## Calculated ionisation energy and minimum direct gap for a set of films with (10-10) faces

GPAW calculations with WC give the ionisation energy and minimum direct gap of the 8 films with (10-10) faces listed here. Geometries come from an earlier relaxation with PBEsol.

| crystal | crystal structure | film | ionisation energy (eV) | minimum direct gap (eV) |
|---|---|---|---|---|
| InAs(10-10) | wurtzite | 14.9 Å | 4.85 | 0.4 |
| CdTe(10-10) | wurtzite | 7.9 Å | 5.32 | 1.5 |
| InSb(10-10) | wurtzite | 4.0 Å | 4.75 | 1.5 |
| AlAs(10-10) | wurtzite | 17.4 Å | 5.34 | 1.6 |
| BP(10-10) | wurtzite | 8.3 Å | 4.96 | 1.8 |
| ScAuO2(10-10) | P6_3/mmc | 13.9 Å | 5.21 | 2.1 |
| ZnSe(10-10) | wurtzite | 3.4 Å | 5.69 | 2.5 |
| SiO2(10-10) | P3_221 | 11.4 Å | 7.41 | 2.6 |

- Crystals with a larger minimum direct gap mostly have a higher ionisation energy as well.
- Compared with CdTe(10-10), BP(10-10) has a larger minimum direct gap, 1.8 eV against 1.5 eV, but a lower ionisation energy, 4.96 eV against 5.32 eV.
- A further exception is ScAuO2(10-10): its minimum direct gap is larger than that of AlAs(10-10) (2.1 eV vs. 1.6 eV), yet its ionisation energy is lower (5.21 eV vs. 5.34 eV).
- The ionisation energy ranges from 4.75 eV for InSb(10-10) to 7.41 eV for SiO2(10-10).